# Point defects in crystals that contain sulfur: distance to the site's neighbours, change in volume per atom and maximum gap near the Fermi level

Below, 10 point defects in crystals that contain sulfur with their distance to the site's neighbours, change in volume per atom and maximum gap near the Fermi level, each value calculated at the rev-vdW-DF2 level in VASP 6.6.1.

| crystal | crystal structure | defect | mean distance to neighbours (Å) | change in volume (%) | max. gap near the Fermi level (eV) |
|---|---|---|---|---|---|
| Mo2TeS3 | P3m1 | Se-doped, cell of 24 atoms | 2.529 | -1.11 | 0.432 |
| WSeS | P3m1 | As-doped, cell of 36 atoms | 2.558 | -0.18 | 0.540 |
| Sn4SeS3 | Imm2 | Ag-doped, cell of 24 atoms | 2.787 | -2.63 | 0.524 |
| SnSeS | P3m1 | 11.1% As | 2.729 | -1.34 | 0.297 |
| W3MoS8 | Pmm2 | 6.25% P | 2.424 | -0.84 | 0.646 |
| W2Te3S | P3m1 | I-doped, cell of 24 atoms | 2.790 | 3.18 | 0.451 |
| GeS | Pnma | 12.5% In | 2.696 | 0.98 | 0.294 |
| HfSnS4 | P-3m1 | Al-doped, cell of 24 atoms | 2.465 | -2.77 | 0.695 |
| AgBiSCl2 | Cmcm | Sn-doped, cell of 30 atoms | 3.004 | -0.90 | 1.087 |
| HfTiS4 | P3m1 | In-doped, cell of 24 atoms | 2.608 | 1.69 | 0.378 |

There is no discernible trend of change in volume per atom with distance to the site's neighbours among these entries. Of all entries, Sn-doped AgBiSCl2 has the largest distance to the site's neighbours, at 3.004 Å. W3MoS8 with 6.25% P has the smallest, at 2.424 Å.